Films with (111) faces: electron affinity and minimum direct gap

We take 11 films with (111) faces and compare their electron affinity and minimum direct gap, calculated with HSE06@PBE using GPAW. We used structures already relaxed with r2SCAN and did not relax them again.

```
crystal        crystal structure              film  electron affinity (eV)  minimum direct gap (eV)
CdF2(111)               fluorite             9.3 Å                     4.6                      5.5
Cs2SnBr6(111)              Fm-3m            12.5 Å                     4.4                      2.7
Cs2SnCl6(111)              Fm-3m            18.6 Å                     3.7                      4.1
Si(111)                  diamond  15.7 Å, H-capped                     3.6                      2.3
Cs2ZrI6(111)               Fm-3m            13.3 Å                     3.1                      3.2
Ca2Si(111)          antifluorite             8.3 Å                     1.7                      1.5
K2Te(111)           antifluorite            14.3 Å                     1.3                      2.8
CaF2(111)               fluorite            12.6 Å                     1.1                      9.0
K2S(111)            antifluorite            12.7 Å                     1.0                      3.1
Li2O(111)           antifluorite             5.3 Å                     1.0                      4.2
Rb2S(111)           antifluorite            18.1 Å                     1.0                      2.9
```

CaF2(111) has the largest minimum direct gap in the table, 9.0 eV, while Ca2Si(111) has the smallest, 1.5 eV. Plot minimum direct gap against electron affinity for this set and you get a scatter without an obvious trend.